# Maximum shift of a host atom, gap between filled and empty levels and outward shift of the neighbours calculated for point defects in crystals that contain tellurium

The table below gives the maximum shift of a host atom, gap between filled and empty levels and outward shift of the neighbours for 12 point defects in crystals that contain tellurium. All values were obtained from PBEsol calculations carried out in VASP.

```
crystal      crystal structure                                                                         defect  max. shift of a host atom (Å)  gap between filled and empty levels (eV)  mean outward shift of neighbours (Å)
CdTe                  wurtzite                                                   Cd vacancy, cell of 35 atoms                          0.313                                      0.00                                -0.285
ReTeS                    F-43m                                            Te-on-Re antisite, cell of 24 atoms                          0.434                                      0.00                                -0.142
CdSn3Pb2Te6             P4/mmm              Cd-on-Te antisite (next to 1 Cd, 1 Pb and 4 Sn), cell of 24 atoms                          0.211                                      0.00                                -0.023
Cd2HgTeS2                 P3m1                            Cd vacancy (next to 3 S and 1 Te), cell of 23 atoms                          0.336                                      0.00                                -0.144
MoTeSe                       –                                     Mo-on-Se antisite, sheet, cell of 36 atoms                          0.072                                      0.00                                 0.012
Cd2TeSe                    R3m                                            Cd-on-Te antisite, cell of 28 atoms                          0.337                                      0.00                                -0.041
PdTe2                     Pa-3                                                   Pd vacancy, cell of 23 atoms                          0.061                                      0.00                                -0.049
CdHgTeS                   P3m1  Cd-on-Te antisite, +0.8% biaxial strain in the (0001) plane, cell of 36 atoms                          0.191                                      0.02                                 0.070
W3TeS5                       –                      W vacancy (next to 5 S and 1 Te), sheet, cell of 26 atoms                          0.582                                      0.08                                -0.055
MgZnHgTe3                 P3m1                                            Te-on-Zn antisite, cell of 24 atoms                          0.376                                      0.14                                 0.294
Cd3Te2Se                  P3m1                              Te-on-Se antisite (site 2 of 2), cell of 36 atoms                          0.158                                      0.36                                 0.132
Pb6Te2Se3S                  Pm                              Se-on-Pb antisite (site 2 of 6), cell of 24 atoms                          0.316                                      0.46                                 0.117
```

Values of the outward shift of the neighbours span the interval between -0.285 Å, found for the Cd vacancy in CdTe, and 0.294 Å, found for the Te-on-Zn antisite in MgZnHgTe3. The outward shift of the neighbours and the gap between filled and empty levels are positively correlated: where the outward shift of the neighbours is larger, the gap between filled and empty levels is usually larger too. This trend is not without exceptions. The Mo-on-Se antisite in MoTeSe has a larger outward shift of the neighbours than the W vacancy in W3TeS5 (0.012 Å against -0.055 Å), yet its gap between filled and empty levels is smaller (0.00 eV against 0.08 eV). A further exception concerns the Te-on-Zn antisite in MgZnHgTe3 and the Se-on-Pb antisite in Pb6Te2Se3S: the Te-on-Zn antisite in MgZnHgTe3 has the larger outward shift of the neighbours (0.294 Å against 0.117 Å), yet its gap between filled and empty levels of 0.14 eV is smaller than the 0.46 eV found for the Se-on-Pb antisite in Pb6Te2Se3S.